For 14 crystals of four elements, the shear modulus, Debye temperature, formation energy and mean nearest-neighbour distance were calculated with r2SCAN+rVV10 using the unnamed code, and the results are given below.

```
crystal	structure	shear modulus (GPa)	elastic Debye temperature (K)	formation energy (eV/atom)	mean nearest-neighbour distance (Å)
In6SbAs2P3	P31m	29.08	258.28	-0.2998	2.5908
Li2MnCoP2	P-4m2	54.20	515.28	-0.6197	2.3345
Lu3ScAu4Sn4	P-43m	50.59	250.56	-0.8887	2.8185
MgZnCd2O4	Amm2	20.47	268.91	-1.6904	2.0090
AlInCu2O4	P-3m1	52.21	438.28	-1.7351	1.8921
SrBiSbO6	P312	44.39	357.34	-1.8380	2.0695
ScPb2SbO6	P4/mmm	91.58	459.74	-2.0746	2.1512
ZrGePb2O6	Amm2	48.82	339.29	-2.1887	1.9772
La2MnCdO6	R-3	43.14	355.77	-2.8495	2.0272
Ba2ZrGeO6	Amm2	83.46	494.94	-3.0607	2.0818
Ba2NbAlO6	Fm-3m	108.91	582.69	-3.3097	2.1400
Ba2LaNbO6	C2/m	42.68	347.39	-3.3591	2.1744
Ba2TaAlO6	Fm-3m	109.89	538.99	-3.3802	2.1411
SrCaZr2O6	Cmmm	98.16	615.05	-3.5999	2.1738
```

The shear modulus ranges from 20.47 GPa for MgZnCd2O4 to 109.89 GPa for Ba2TaAlO6. In general, a higher shear modulus goes with a higher Debye temperature in this table, although the relation does not hold for every pair. An exception to this tendency is Lu3ScAu4Sn4: its shear modulus is higher than that of Ba2LaNbO6 (50.59 GPa against 42.68 GPa), yet its Debye temperature is lower (250.56 K against 347.39 K). The average shear modulus differs between the 3 crystals that contain aluminium (90.34 GPa) and the rest of the table (55.14 GPa).